**Calculated density and bulk modulus for crystals that contain silicon**

I calculated the density and bulk modulus of 14 crystals that contain silicon with PET-MAD-S 1.6. The program used was UPET 0.3.1. The results are collected in the table.

| crystal | structure | density (g/cm³) | bulk modulus (GPa) |
|---|---|---|---|
| VWSi2C4 | P3m1 | 6.30 | 228.2 |
| SiGe4SnN8 | I-4 | 5.63 | 203.3 |
| Ti3MoSi4 | Pm | 5.05 | 156.2 |
| Hf3Ti5Si8 | Pm | 6.62 | 139.9 |
| ZrVSiGe | Pm | 6.31 | 138.7 |
| HfTi3Si2Ge2 | Pm | 6.81 | 130.5 |
| HfTi3Si8 | C222 | 5.23 | 129.6 |
| Zr2TiSi2 | P4/mbm | 5.37 | 121.2 |
| Si5Ge | P3m1 | 2.87 | 84.6 |
| Si2Ge | Imma | 3.40 | 80.9 |
| LaTiSi2 | Pmc2_1 | 4.74 | 75.4 |
| ZnSiAsP | R3m | 4.06 | 71.9 |
| Be2SiSnSb2As2 | P1 | 4.98 | 62.3 |
| Si4Ge3Sn2Pb | Pm | 4.99 | 59.6 |

The density and the bulk modulus seem to rise together. There may be exceptions to this. The trend does not hold for Si4Ge3Sn2Pb and Si5Ge. Si4Ge3Sn2Pb has a density of 4.99 g/cm³, while Si5Ge has 2.87 g/cm³. However, Si4Ge3Sn2Pb has a bulk modulus of 59.6 GPa, which is lower than the 84.6 GPa of Si5Ge. Of all crystals in the table, HfTi3Si2Ge2 has the highest density, at 6.81 g/cm³. Si5Ge has the lowest density, at 2.87 g/cm³.